### Values of defect formation energy and outward shift of the neighbours for silicon vacancies in crystals that contain carbon

We calculated the defect formation energy and outward shift of the neighbours of 9 silicon vacancies in crystals that contain carbon with PET-OMat-S, using UPET, and collected the results in this table.

| crystal | crystal structure | defect | defect formation energy (eV) | mean outward shift of neighbours (Å) |
|---|---|---|---|---|
| Ti3MoSi2C6 | C2 | Si vacancy, cell of 35 atoms | 3.3 | 0.4 |
| Nb2Si3C5 | Imm2 | Si vacancy (site 1 of 2), cell of 29 atoms | 3.2 | 0.4 |
| Si9Ge2C | P3m1 | Si vacancy (site 8 of 9), cell of 47 atoms | 1.7 | 0.2 |
| Si4GeC3 | Pm | Si vacancy (site 4 of 8), cell of 31 atoms | 0.8 | 0.1 |
| SnGeSiC | R3m | Si vacancy, cell of 27 atoms | 2.4 | 0.0 |
| WMoSiC | P3m1 | Si vacancy, cell of 35 atoms | 1.7 | 0.0 |
| Si3Ge2C | P3m1 | Si vacancy (next to 4 Ge), cell of 23 atoms | 1.3 | -0.3 |
| Si2GeC | Pmm2 | Si vacancy (next to 4 Ge), cell of 31 atoms | 0.3 | -0.3 |
| Si3C | R3m | Si vacancy (next to 4 Si), cell of 27 atoms | -0.4 | -0.3 |

The highest defect formation energy in the table belongs to the Si vacancy in Ti3MoSi2C6, at 3.3 eV, and the lowest defect formation energy belongs to the Si vacancy in Si3C, at -0.4 eV. Crystals with a larger outward shift of the neighbours tend to have a higher defect formation energy as well. Not every pair fits. The outward shift of the neighbours of the Si vacancy in Si9Ge2C is larger than that of the Si vacancy in SnGeSiC (0.2 Å against 0.0 Å), and still the defect formation energy of the Si vacancy in Si9Ge2C is lower (1.7 eV against 2.4 eV). Each defect is neutral, and its energy assumes atoms are exchanged with the pure elements.